# Calculated density of states near the Fermi level, density and mean nearest-neighbour distance of crystals of space group P-3m1

Calculations with VASP at the rev-vdW-DF2 level furnish the density of states near the Fermi level, density and mean nearest-neighbour distance of the 8 crystals of space group P-3m1 collected in the following table. The mean atomic mass requires no calculation, being determined by the composition.

| crystal | DOS within 0.2 eV of the Fermi level (states/eV per atom) | density (g/cm³) | mean nearest-neighbour distance (Å) | mean atomic mass (u) |
|---|---|---|---|---|
| Ge2As2O5 | 0.1 | 5.25 | 2.21 | 41.7 |
| Ge2Bi2O5 | 0.1 | 7.69 | 2.34 | 71.5 |
| Ge2Sb2O5 | 0.1 | 5.86 | 2.30 | 52.1 |
| HfPtSe4 | 0.1 | 8.22 | 2.60 | 114.9 |
| Al2PN | 0.3 | 3.47 | 2.21 | 24.7 |
| PtSeS | 0.2 | 8.70 | 2.46 | 102.0 |
| Hf2TaSe6 | 0.3 | 7.86 | 2.65 | 112.4 |
| TaPt2Se6 | 0.3 | 8.82 | 2.56 | 116.1 |

A steady rise in mean nearest-neighbour distance is seen in the series Ge2As2O5 2.21 Å, Ge2Sb2O5 2.30 Å, Ge2Bi2O5 2.34 Å, where only one element changes, moving down its group. In most cases, the crystal with the higher mean atomic mass of a given pair is also the one with the larger mean nearest-neighbour distance. The tendency does not hold for TaPt2Se6 and Hf2TaSe6. Although the mean atomic mass of TaPt2Se6 is higher (116.1 u as against 112.4 u), its mean nearest-neighbour distance of 2.56 Å is smaller than the 2.65 Å of Hf2TaSe6.